## Mean nearest-neighbour distance and surface energy of films that contain gallium

The following table collects calculated values of the mean nearest-neighbour distance and surface energy for 11 films that contain gallium. Each value was obtained with PET-OMAD-S, as implemented in UPET.

```
crystal	crystal structure	film	mean nearest-neighbour distance (Å)	surface energy (J/m²)
LiGaSe2(11-20)	R3m	6.1 Å	2.348	0.3
GaSbP6(11-20)	R3m	18.2 Å	2.299	0.4
AlGaSbP(11-20)	P3m1	8.3 Å	2.416	0.5
Ga2AsN(11-20)	R3m	5.4 Å	2.042	0.5
GaIn2AsP2(010)	Imm2	4.2 Å	2.430	0.6
GaP(110)	zinc blende	3.9 Å	2.283	0.7
GaIn2P3(100)	I-4m2	6.1 Å	2.447	0.8
Al2Ga3P5(11-20)	R3m	5.8 Å	2.330	1.0
Al2GaP3(010)	Imm2	11.7 Å	2.342	1.0
Al5Ga(100)	C2/m	12.0 Å	2.832	1.1
GaAlN2(010)	Cm	7.9 Å	1.860	2.1
```

The mean nearest-neighbour distance ranges from 1.860 Å for GaAlN2(010) to 2.832 Å for Al5Ga(100). In this table, the mean nearest-neighbour distance and the surface energy show no clear relation.